### Calculated values: shear modulus, volume per atom and formation energy of crystals that contain mercury

This table covers 14 crystals that contain mercury. For each it gives shear modulus, volume per atom and formation energy, as calculated with MACE-MPA-0 using MACE 0.3.16. Such calculations leave open whether the crystals can be made. Some of them have not gone beyond paper.

| crystal | shear modulus (GPa) | volume per atom (Å³) | formation energy (eV/atom) |
|---|---|---|---|
| LuMnHg2 (P4/mmm) | 27.0 | 21.208 | -0.0921 |
| Hg6TeSe3S2 (P3m1) | 13.2 | 30.781 | -0.1692 |
| ZnHg3Se2S2 (P3m1) | 12.9 | 27.101 | -0.2811 |
| Zn2Hg2PbS5 (Imm2) | 12.0 | 25.074 | -0.4242 |
| MgHg3S4 (Pm) | 15.0 | 26.131 | -0.4497 |
| Zn2HgS3 (P3m1) | 23.0 | 22.328 | -0.5572 |
| Zn3HgSe4 (Cm) | 20.0 | 25.416 | -0.5766 |
| LiCuHgI4 (P222) | 5.5 | 37.260 | -0.6683 |
| Mg2Hg2TeSe3 (Pm) | 14.0 | 30.599 | -0.6854 |
| Mg5Cd2Hg3TeSeS8 (Pm) | 15.6 | 26.389 | -0.8128 |
| Mg5ZnHg2Se4S4 (Imm2) | 17.0 | 25.754 | -0.9493 |
| HgGeO3 (R-3c) | 77.2 | 11.359 | -1.0706 |
| Zn3HgO4 (P3m1) | 21.5 | 13.715 | -1.2175 |
| MgZn2HgO4 (P3m1) | 16.9 | 13.660 | -1.5156 |

Of these crystals, HgGeO3 has the highest shear modulus, at 77.2 GPa. LiCuHgI4 has the lowest shear modulus, at 5.5 GPa. In general, the larger the volume per atom, the lower the shear modulus. One exception is Mg5Cd2Hg3TeSeS8 against Zn2Hg2PbS5. Mg5Cd2Hg3TeSeS8 has the larger volume per atom (26.389 Å³ against 25.074 Å³), but its shear modulus is higher: 15.6 GPa against 12.0 GPa. Crystals that contain oxygen, 3 of them, have a mean shear modulus of 38.5 GPa. The remaining ones have a mean of 15.9 GPa.